Here we give the outward shift of the neighbours and maximum shift of a host atom of 10 barium vacancies in crystals that contain oxygen. The values come from PBE calculations in the unnamed plane-wave code.

| crystal | crystal structure | defect | mean outward shift of neighbours (Å) | max. shift of a host atom (Å) |
|---|---|---|---|---|
| Ba4Cu2S3O3 | Cm | Ba vacancy (site 4 of 4), cell of 35 atoms | 0.30 | 0.592 |
| Ba2NaCu2AgO4 | P-1 | Ba vacancy, cell of 29 atoms | 0.30 | 1.202 |
| Ba2TaBiO6 | Pmm2 | Ba vacancy, cell of 29 atoms | 0.25 | 0.626 |
| Ba2MnO3 | C2/c | Ba vacancy (site 1 of 2), cell of 23 atoms | 0.24 | 0.531 |
| Ba2CaMoO6 | I4/m | Ba vacancy, cell of 39 atoms | 0.13 | 0.268 |
| Ba2ZrTiO6 | Fm-3m | Ba vacancy, cell of 39 atoms | 0.07 | 0.083 |
| Ba2TiSnO6 | Amm2 | Ba vacancy, cell of 29 atoms | 0.07 | 0.143 |
| BaSrHfTiO6 | F-43m | Ba vacancy, cell of 39 atoms | 0.06 | 0.064 |
| Ba2NbFeO6 | Amm2 | Ba vacancy, cell of 29 atoms | 0.03 | 0.476 |
| Ba3HfTi2O9 | Pmm2 | Ba vacancy (site 2 of 2), cell of 29 atoms | 0.03 | 0.109 |

The outward shift of the neighbours averages 0.06 Å over the 4 crystals that contain titanium. Over the other crystals it averages 0.21 Å. The table shows a trend. When the outward shift of the neighbours is larger, the maximum shift of a host atom is mostly larger too. The Ba vacancy in Ba2NbFeO6 and the Ba vacancy in Ba2ZrTiO6 are a counterexample. With 0.07 Å against 0.03 Å, the Ba vacancy in Ba2ZrTiO6 has the larger outward shift of the neighbours. But its maximum shift of a host atom is smaller: 0.083 Å, against 0.476 Å for the Ba vacancy in Ba2NbFeO6.